The density and volume per atom of some crystals of space group P-3m1

This table covers 9 crystals of space group P-3m1. For each one it gives the density and volume per atom. We calculated these with MACE-MPA-0, using MACE 0.3.16.

| crystal | density (g/cm³) | volume per atom (Å³) |
|---|---|---|
| TiTa2C3 | 11.40 | 10.82 |
| ZrHfTiN3 | 8.90 | 11.19 |
| CrMo3C2N2 | 8.42 | 9.66 |
| Ta2Co3Si4 | 8.33 | 14.42 |
| Ba2SrHf3O9 | 7.87 | 14.65 |
| ZrNb2CN2 | 7.57 | 11.59 |
| LaSc2BiO6 | 5.89 | 15.06 |
| Sr2NbBiTe6 | 5.53 | 37.31 |
| GeSn2S3 | 4.80 | 23.40 |

Sr2NbBiTe6 has the largest volume per atom in the table, at 37.31 Å³. CrMo3C2N2 has the smallest volume per atom, at 9.66 Å³. The volume per atom and the density tend to move in opposite directions. A crystal with a larger volume per atom usually has a lower density.

TiTa2C3 and CrMo3C2N2 go against this trend. The volume per atom of TiTa2C3 is larger (10.82 Å³ against 9.66 Å³). But its density is higher (11.40 g/cm³ against 8.42 g/cm³). Why is TiTa2C3 denser than CrMo3C2N2 if its atoms take more space? Its atoms are heavier on average. The mean atomic mass of TiTa2C3 is 74 u, and that of CrMo3C2N2 is 49 u. Taking only the 3 crystals that contain carbon, the mean volume per atom is 10.69 Å³. Taking all the others, it is 19.34 Å³.